Here are the calculated maximum gap near the Fermi level and substitution energy of 10 point defects in crystals that contain indium. Method: LDA, run in VASP 6.6.1.

```
crystal     crystal structure                                                               defect  max. gap near the Fermi level (eV)  substitution energy (eV)
Sc2Al2InN5                R3m                                           Co-doped, cell of 40 atoms                                 0.9                      3.21
Sc3AlInN5                 R3m                                           Co-doped, cell of 40 atoms                                 1.0                      2.80
ScIn3O6                    R3                                           Pb-doped, cell of 40 atoms                                 1.4                      2.33
GaInN2                   P3m1                                           Pb-doped, cell of 36 atoms                                 0.2                      2.28
InAlN2                   P3m1                                           Ga-doped, cell of 36 atoms                                 1.0                      1.72
Sc2AlInN4                P2/m  Ti-doped, −0.5% biaxial strain in the (001) plane, cell of 32 atoms                                 1.1                      0.84
GaIn3N4                    Pm                                           Mg-doped, cell of 32 atoms                                 0.3                      0.66
Sc2InN3                 P-3m1   Si-doped, +3% biaxial strain in the (0001) plane, cell of 24 atoms                                 0.6                      0.01
Ga2InN3                  P3m1                                           Mg-doped, cell of 36 atoms                                 0.7                     -0.71
GaInO3               P6_3/mmc                                           Si-doped, cell of 30 atoms                                 1.6                     -1.15
```

We see no clear link between the substitution energy and the maximum gap near the Fermi level here. Si-doped GaInO3 has the largest maximum gap near the Fermi level, at 1.6 eV. Pb-doped GaInN2 has the smallest maximum gap near the Fermi level, at 0.2 eV. Each defect is neutral. The energies assume atoms are exchanged with the pure elements.